Each row of the table is one of 11 crystals of space group P3m1, and the columns give the effective hole mass, density and effective electron mass. All values come from calculations with r2SCAN, run in the unnamed code.

\begin{tabular}{lrrr}
\hline
crystal & hole mass (mₑ) & density (g/cm³) & electron mass (mₑ) \\
\hline
Zn3Hg3Se2S4 & 0.245 & 6.3 & 0.1 \\
AlGa2Sb2As & 0.121 & 5.0 & 0.1 \\
ZnCdO2 & 0.303 & 6.3 & 0.1 \\
ScIn3N4 & 0.377 & 6.1 & 0.1 \\
MgZnSe2 & 0.410 & 4.2 & 0.2 \\
AlGaSbP & 0.186 & 4.2 & 0.2 \\
Mg3Te2Se & 0.508 & 3.6 & 0.2 \\
NaLiTeSe & 0.549 & 3.8 & 0.3 \\
Si4PbC5 & 0.619 & 5.4 & 0.4 \\
SiC & 0.604 & 3.2 & 0.5 \\
ZrSi5C6 & 0.838 & 3.7 & 0.8 \\
\hline
\end{tabular}

The effective electron mass and the density tend to run in opposite directions here: a larger effective electron mass usually comes with a lower density. Si4PbC5 and Mg3Te2Se go against this tendency. The effective electron mass of Si4PbC5 (0.4 mₑ) is larger than that of Mg3Te2Se (0.2 mₑ), yet its density (5.4 g/cm³) is higher than the density of Mg3Te2Se (3.6 g/cm³). Among the crystals, 3 contain zinc. Their mean density is 5.6 g/cm³, compared with 4.4 g/cm³ for the others.